Crystals of space group P6_3/mmc: elastic constant C44, formation energy and elastic constant C13

All values in the table below are results of calculations with PET-OMat-S in UPET. They give the elastic constant C44, formation energy and elastic constant C13 of 13 crystals of space group P6_3/mmc.

```
crystal  C44 (GPa)  formation energy (eV/atom)  C13 (GPa)
V2AlN        119.7                      -0.813        122
TiNb2C        26.0                      -0.292         85
WN           205.7                      -0.281        202
NiPdSi        69.4                      -0.503        124
BaMoS3         8.7                      -1.187         26
Ti2AlN       119.7                      -1.203         87
Li2InPb        7.0                      -0.143         -1
NiPdGe        14.7                      -0.229         94
Zr2AlN        93.7                      -1.129         77
Hf2AlN       106.1                      -1.109        100
Ac3Ge         15.7                      -0.160         27
Li2AuP        21.1                      -0.610         20
Ba3NaP         1.4                      -0.470          3
```

Crystals with a higher elastic constant C44 tend to have a higher elastic constant C13 as well. A counterexample is provided by Ti2AlN and NiPdSi. The elastic constant C44 is 119.7 GPa for Ti2AlN and 69.4 GPa for NiPdSi, so that of Ti2AlN is higher. The elastic constant C13 is 87 GPa for Ti2AlN and 124 GPa for NiPdSi, so that of Ti2AlN is lower.

Likewise, Zr2AlN has a higher elastic constant C44 than NiPdGe, at 93.7 GPa compared with 14.7 GPa, but the elastic constant C13 of Zr2AlN (77 GPa) is lower than that of NiPdGe (94 GPa). Of all crystals listed, WN has the highest elastic constant C44 (205.7 GPa) and Ba3NaP the lowest (1.4 GPa).